Table of longitudinal speed of sound, mean nearest-neighbour distance and elastic constant C44 for crystals that contain niobium

Below are longitudinal speed of sound, mean nearest-neighbour distance and elastic constant C44 of 9 crystals that contain niobium. All values were calculated with MACE-MPA-0 in MACE 0.3.16.

```
crystal,longitudinal speed of sound (km/s),mean nearest-neighbour distance (Å),C44 (GPa)
Ti4Nb2CN5 (P-3m1),9.12,2.147,153.7
Ti2NbN3 (P-3m1),8.50,2.125,197.1
HfNbGe2O8 (I-4m2),6.87,1.826,70.5
Nb2BO (R-3m),6.80,2.256,89.1
NbVMo2 (P4/mmm),6.09,2.740,33.0
Li3NbGa3O8 (R-3m),5.77,2.080,24.0
TaNbMo2 (Heusler),5.64,2.801,44.3
TiNbRu2 (Heusler),5.34,2.707,54.5
Nb2Co3Ag (R-3m),5.24,2.565,49.1
```

Of all entries, Ti4Nb2CN5 has the highest longitudinal speed of sound, 9.12 km/s, and Nb2Co3Ag the lowest longitudinal speed of sound, 5.24 km/s. Crystals with a higher longitudinal speed of sound mostly have a higher elastic constant C44, with some exceptions. NbVMo2 and TiNbRu2 go against this: NbVMo2 has the higher longitudinal speed of sound (6.09 km/s against 5.34 km/s) but the lower elastic constant C44 (33.0 GPa against 54.5 GPa).